Shear modulus, minimum optical phonon frequency and maximum zone-centre phonon frequency without LO shift of crystals that contain cadmium

The table lists the shear modulus, minimum optical phonon frequency and maximum zone-centre phonon frequency without LO shift of 12 crystals that contain cadmium, all calculated with Stillinger-Weber in LAMMPS.

| crystal | structure | shear modulus (GPa) | min. optical phonon at Γ (cm⁻¹) | max. phonon at Γ, no LO shift (cm⁻¹) |
|---|---|---|---|---|
| Cd4HgTe5 | I-4 | 18.7 | 63.84 | 200.4 |
| ZnCdSe2 | R3m | 30.0 | 73.71 | 317.9 |
| Zn2CdHgSe4 | P3m1 | 26.5 | 41.20 | 321.2 |
| Cd3Hg3Te5Se | Cm | 17.7 | 37.08 | 201.1 |
| Zn2Cd2TeSe3 | Fmm2 | 30.0 | 99.09 | 306.4 |
| Cd3HgSe2S2 | P3m1 | 31.8 | 46.40 | 357.1 |
| CdSe | wurtzite | 31.3 | 73.83 | 259.8 |
| Cd4TeS3 | P3m1 | 33.0 | 49.63 | 368.5 |
| Cd4HgSe4S | R3m | 29.9 | 36.73 | 357.6 |
| Zn3Cd3Te5Se | Cm | 23.0 | 48.12 | 288.7 |
| Cd2Hg3Te3Se2 | Cm | 18.6 | 43.49 | 234.0 |
| Cd2HgS3 | P3m1 | 35.1 | 60.47 | 376.1 |

Of the crystals in the table, Cd2HgS3 has the highest maximum zone-centre phonon frequency without LO shift, at 376.1 cm⁻¹, while Cd4HgTe5 has the lowest, at 200.4 cm⁻¹. The maximum zone-centre phonon frequency without LO shift and the shear modulus largely go together: a higher maximum zone-centre phonon frequency without LO shift usually comes with a higher shear modulus. Zn2CdHgSe4 and CdSe provide a counterexample. The maximum zone-centre phonon frequency without LO shift of Zn2CdHgSe4 is higher (321.2 cm⁻¹ against 259.8 cm⁻¹), but the shear modulus of Zn2CdHgSe4 is lower (26.5 GPa against 31.3 GPa).